Table of elastic constant C11 and minimum direct gap, crystals that contain boron

For 12 crystals that contain boron, elastic constant C11 and minimum direct gap were calculated with PBEsol, using CP2K. The results are tabulated below.

```
crystal    structure  C11 (GPa)  minimum direct gap (eV)
BAs      zinc blende     266.67                      3.3
LiBF4          P-43m      64.38                      8.8
InB3N4         P-43m     448.83                      3.3
B4PN3          P-43m     569.78                      1.6
AlBAsN           R3m     325.81                      0.6
BAs         wurtzite     319.23                      2.1
BSb      zinc blende     185.11                      3.0
GaB2PN2        I-4m2     441.18                      0.8
BP          wurtzite     410.15                      2.7
GaBAsP           R3m     199.31                      1.1
BN          wurtzite     934.47                      8.1
B2PN             R3m     445.92                      1.4
```

No clear link between elastic constant C11 and minimum direct gap appears in these data. Of all entries, BN shows the highest elastic constant C11 (934.47 GPa) and LiBF4 the lowest (64.38 GPa).